Ionisation energy, surface energy, mean nearest-neighbour distance and band gap across films that contain molybdenum

The table lists the ionisation energy, surface energy, mean nearest-neighbour distance and band gap of 6 films that contain molybdenum. All values were calculated with HSE06 in the unnamed code.

| crystal | crystal structure | film | ionisation energy (eV) | surface energy (J/m²) | mean nearest-neighbour distance (Å) | band gap (eV) |
|---|---|---|---|---|---|---|
| NiMoO4(110) | Cmcm | 14.1 Å | 6.33 | 2.2 | 1.7929 | 3.06 |
| MoO2(311) | fluorite | 8.9 Å | 5.43 | 2.1 | 1.9869 | 1.91 |
| CaMoO4(101) | I4_1/a | 9.5 Å | 7.24 | 0.5 | 1.8525 | 5.38 |
| Ba3MoO6(010) | C2/m | 6.0 Å | 5.07 | 0.5 | 2.0987 | 3.57 |
| ZnMoO4(110) | P2/c | 3.6 Å | 8.71 | 0.4 | 1.7715 | 4.90 |
| BaMoO4(001) | I4_1/a | 9.5 Å | 8.01 | 0.4 | 1.9200 | 5.63 |

On the whole, the surface energy drops as the band gap rises, though not in every case. Compare NiMoO4(110) and MoO2(311). The band gap is 3.06 eV for NiMoO4(110) and 1.91 eV for MoO2(311), so NiMoO4(110) has the larger band gap. Still, its surface energy of 2.2 J/m² is higher than the 2.1 J/m² of MoO2(311). The largest band gap belongs to BaMoO4(001) (5.63 eV), the smallest band gap to MoO2(311) (1.91 eV).